Below you will find 8 crystals that contain fluorine, together with their volume per atom, elastic constant C11 and maximum zone-centre phonon frequency without LO shift. These numbers were calculated using SevenNet and SevenNet-0. Bear in mind that the mean atomic mass needs no calculation of this kind, since it comes straight from the formula.

| crystal | structure | volume per atom (Å³) | C11 (GPa) | max. phonon at Γ, no LO shift (cm⁻¹) | mean atomic mass (u) |
|---|---|---|---|---|---|
| NaH6SO6F | R3 | 8.39 | 67.91 | 3462.5 | 12 |
| LiMg5O3F5 | R3m | 11.34 | 147.57 | 629.9 | 19 |
| Na2LiFeF6 | P-3m1 | 13.83 | 28.38 | 586.4 | 22 |
| Ca2NF | P-3m1 | 16.08 | 140.11 | 475.1 | 28 |
| LiSbF4 | R-3m | 13.23 | 92.86 | 417.2 | 34 |
| YHF | half-Heusler | 13.93 | 62.30 | 494.3 | 36 |
| InCuF4 | R-3m | 12.77 | 127.24 | 380.1 | 42 |
| BaCuOF | P4/nmm | 16.29 | 34.61 | 321.4 | 59 |

The maximum zone-centre phonon frequency without LO shift ranges from 321.4 cm⁻¹ for BaCuOF up to 3462.5 cm⁻¹ for NaH6SO6F. In most cases, a crystal whose maximum zone-centre phonon frequency without LO shift is higher has a lower mean atomic mass. Compare YHF with Ca2NF. Although YHF has the higher maximum zone-centre phonon frequency without LO shift of the two (494.3 cm⁻¹ and 475.1 cm⁻¹), its mean atomic mass of 36 u is higher than the 28 u of Ca2NF. Splitting the table in two is useful here: the 3 crystals that contain oxygen average 1471.3 cm⁻¹ in maximum zone-centre phonon frequency without LO shift, and the others average 470.6 cm⁻¹.